# Computed bulk modulus, density and volume per atom for crystals of 5 elements

This table gives calculated values, not measured ones: the bulk modulus, density and volume per atom of 9 crystals of 5 elements, obtained with SevenNet-l3i5 in SevenNet.

```
crystal        structure  bulk modulus (GPa)  density (g/cm³)  volume per atom (Å³)
Na4SiGeS5O            Cm                26.9             2.18                 23.38
MgZn2Al2Si3N8         Pm               180.0             3.93                 10.70
ScInSiGeO7            C2               138.6             4.45                 12.64
Sc2AlGaIn2N6          Cm               140.7             5.02                 13.78
YSc4AlIn2N8           Pm               164.8             5.50                 12.02
LuNbSiGeO8         I-4m2               204.5             5.95                 11.55
MgHgGeSnO6            R3               127.0             7.14                 11.92
Mn2Co4WMoP4           Pm               208.3             8.83                 11.74
TaV2MoCN3           P3m1               306.6             9.07                  9.91
```

The highest bulk modulus belongs to TaV2MoCN3 (306.6 GPa), the lowest to Na4SiGeS5O (26.9 GPa). In general, the bulk modulus falls as the volume per atom rises, although not in every case. Sc2AlGaIn2N6 departs from this tendency: its volume per atom is larger than that of MgHgGeSnO6 (13.78 Å³ against 11.92 Å³), yet its bulk modulus is higher (140.7 GPa against 127.0 GPa). The 4 crystals that contain germanium have a mean bulk modulus of 124.2 GPa, the others a mean of 200.1 GPa.